Properties of elemental crystals: shear modulus, elastic constant C11 and bulk modulus

Using VASP, the shear modulus, elastic constant C11 and bulk modulus of 9 elemental crystals were calculated with TPSS. The results are tabulated below.

```
crystal     shear modulus (GPa)  C11 (GPa)  bulk modulus (GPa)
Pd (fcc)                     51     228.29               191.8
Al (fcc)                     35     125.45                87.0
Ta (bcc)                     77     290.11               208.9
Rh (fcc)                    167     446.13               282.4
Sb (Pm-3m)                   22     146.18                58.8
Ge (Pm-3m)                   20     202.15                87.3
Bi (Pm-3m)                   17     132.41                50.0
Ir (fcc)                    235     616.44               368.6
W (bcc)                     162     541.30               321.4
```

Crystals with a higher bulk modulus mostly have a higher elastic constant C11 as well. An exception is seen for Al and Sb: Al has the higher bulk modulus of the two (87.0 GPa against 58.8 GPa), yet its elastic constant C11 is lower (125.45 GPa against 146.18 GPa). Of the listed crystals, Ir has the highest elastic constant C11, at 616.44 GPa, and Al the lowest, at 125.45 GPa.